Calculated values of density and formation energy for 17 crystals that contain zinc follow. All runs used PET-OMat-S+D3(BJ) in UPET.

```
crystal         structure  density (g/cm³)  formation energy (eV/atom)
MgZn4Se4S             R3m            4.655                       −0.80
Zn2SeS             Pmc2_1            4.771                       −0.76
ZnAlInSe4             I-4            4.972                       −0.68
Zn10Te3SeS6            P1            4.910                       −0.68
Zn3TeSeS             P3m1            5.152                       −0.59
Zn3Cd8HgSe10S2         P1            5.596                       −0.56
MgZn3Sn2Se6          P31m            4.685                       −0.53
Zn2TeSe                Pm            5.529                       −0.51
Zn3Te2Se             P3m1            5.571                       −0.46
Zn3Cd3Te5S           P3m1            5.595                       −0.40
Zn4P2IBr             P3m1            4.525                       −0.38
Cu2ZnSnSe4            I-4            5.692                       −0.34
ZnHg2SeS2            P3m1            6.816                       −0.34
Zn2HgTe3             P3m1            6.499                       −0.27
ZnGeN2             P2_1/c            5.695                       −0.25
ZnSnN2                R3m            6.435                       −0.01
ZnSb                 Pbca            6.485                        0.03
```

The highest density belongs to ZnHg2SeS2, the lowest to Zn4P2IBr. Crystals with a higher formation energy mostly have a higher density. Zn4P2IBr runs against this: its formation energy is higher than that of Zn3TeSeS (−0.38 eV/atom against −0.59 eV/atom), but its density is lower (4.525 g/cm³ against 5.152 g/cm³). MgZn3Sn2Se6 and ZnAlInSe4 also deviate. The formation energy of MgZn3Sn2Se6 is higher (−0.53 eV/atom against −0.68 eV/atom), but its density, 4.685 g/cm³, is lower than the 4.972 g/cm³ of ZnAlInSe4. Averaged over the 3 crystals that contain mercury, the density is 6.304 g/cm³. The remaining crystals average 5.334 g/cm³.